Calculations with r2SCAN in VASP provided the band gaps of the 10 crystals that contain oxygen collected in the following table. Prior to these calculations, the structures were relaxed with PBEsol. The column for mean atomic mass is derived from the composition of each crystal rather than from the calculations.

| crystal | band gap (eV) | mean atomic mass (u) |
|---|---|---|
| NaVO2 (C2/m) | 0.000 | 26 |
| Ca3MnO4 (C2/m) | 2.119 | 30 |
| NiCu2O4 (Imma) | 0.000 | 36 |
| NbNO (C2/m) | 1.993 | 41 |
| CaHfCuO4 (I4mm) | 0.000 | 49 |
| Sr2HfTiO6 (I4/m) | 3.240 | 50 |
| Nb2RuWO8 (Pmmm) | 0.000 | 50 |
| Zr2NO (R-3m) | 0.000 | 53 |
| LaSeO (Cmce) | 0.753 | 78 |
| SrPbO2 (P4/mmm) | 0.471 | 82 |

No evident connection between the band gap and the mean atomic mass can be discerned in these data.